# Densities of states near the Fermi level across crystals with the rutile structure

Calculated densities of states near the Fermi level for 6 crystals with the rutile structure follow. Method: PBEsol, program: CP2K. These calculations start from structures relaxed with r2SCAN. Mean atomic mass follows directly from composition and needs no calculation.

| crystal | mean atomic mass (u) | DOS within 0.2 eV of the Fermi level (states/eV per atom) |
|---|---|---|
| NbO2 | 41.63 | 0.480 |
| IrO2 | 74.74 | 0.469 |
| RuO2 | 44.36 | 0.558 |
| PtF2 | 77.69 | 0.740 |
| TaO2 | 70.98 | 0.377 |
| Ti2N | 36.58 | 0.491 |

Of all entries, PtF2 shows the highest density of states near the Fermi level (0.740 states/eV per atom) and TaO2 the lowest (0.377 states/eV per atom). In this set, mean atomic mass does not follow density of states near the Fermi level in any clear way.